Calculated maximum zone-centre phonon frequency without LO shift, elastic constant C11, Poisson's ratio and volume per atom of crystals of three elements

Using MACE with MACE-MPA-0, maximum zone-centre phonon frequency without LO shift, elastic constant C11, Poisson's ratio and volume per atom were computed for 6 crystals of three elements, and these values make up the table below.

| crystal | max. phonon at Γ, no LO shift (cm⁻¹) | C11 (GPa) | Poisson's ratio | volume per atom (Å³) |
|---|---|---|---|---|
| Hf3TaC4 (Pm-3m) | 613.32 | 634 | 0.2092 | 12.2 |
| VFeB (P-62m) | 475.78 | 416 | 0.2486 | 9.2 |
| FeCo3Si4 (R3) | 410.81 | 419 | 0.2608 | 10.7 |
| InAlN2 (P3m1) | 706.33 | 232 | 0.3080 | 13.2 |
| Lu3GaO6 (R3) | 599.69 | 281 | 0.3104 | 12.7 |
| Sc5Al2N7 (I-4m2) | 666.98 | 264 | 0.3587 | 13.4 |

Next, set volume per atom against maximum zone-centre phonon frequency without LO shift. On the whole, the crystals with a larger volume per atom are those with a higher maximum zone-centre phonon frequency without LO shift. Compare FeCo3Si4 with VFeB. With 10.7 Å³ against 9.2 Å³, FeCo3Si4 has the larger volume per atom, and still its maximum zone-centre phonon frequency without LO shift is lower: 410.81 cm⁻¹ against 475.78 cm⁻¹. At the top of the range stands Sc5Al2N7, with a volume per atom of 13.4 Å³. At the bottom stands VFeB, with 9.2 Å³.